Table of formation energy, lattice parameter a and density for crystals of the Cu3Au type

We calculate the formation energy, lattice parameter a and density of 14 crystals of the Cu3Au type. We use SevenNet-0 and run the calculations in SevenNet. The table below shows the results. The formula fixes the mean atomic mass. The calculations do not produce it.

```
crystal  formation energy (eV/atom)   a (Å)  density (g/cm³)  mean atomic mass (u)
La3In                       −0.3138  5.0748             6.75                132.89
AlIn3                        0.1239  4.6497             6.14                 92.86
MgCd3                       −0.0631  4.4539             6.79                 90.38
HfAg3                        0.0189  4.2068            11.20                125.53
LuAl3                       −0.4172  4.2065             5.71                 63.98
ScAl3                       −0.4606  4.1185             2.99                 31.48
AuPt3                        0.0579  4.0213            19.97                195.55
TiAl3                       −0.4703  3.9793             3.39                 32.20
Al3Mo                       −0.3171  3.9450             4.78                 44.22
Al3Ni                       −0.2069  3.8412             4.09                 34.91
CrRh3                       −0.1494  3.8095            10.83                 90.18
Cu3Ge                       −0.0072  3.7047             8.60                 65.82
TaCo3                       −0.2405  3.6409            12.31                 89.44
CoCu3                        0.1551  3.6102             8.81                 62.39
```

CoCu3 has the highest formation energy in the table, at 0.1551 eV/atom. TiAl3 has the lowest, at −0.4703 eV/atom. Crystals with a higher density mostly have a higher formation energy as well. AlIn3 has a density of 6.14 g/cm³ and a formation energy of 0.1239 eV/atom. TaCo3 has a higher density, 12.31 g/cm³. Its formation energy, −0.2405 eV/atom, is nonetheless lower. This pair goes against the trend. Group the crystals. Those that contain aluminium (6 of them) average −0.2914 eV/atom in formation energy. The remaining ones average −0.0678 eV/atom. A similar density does not mean a similar formation energy. La3In has 6.75 g/cm³ and MgCd3 has 6.79 g/cm³, but the formation energy is −0.3138 eV/atom for La3In and −0.0631 eV/atom for MgCd3.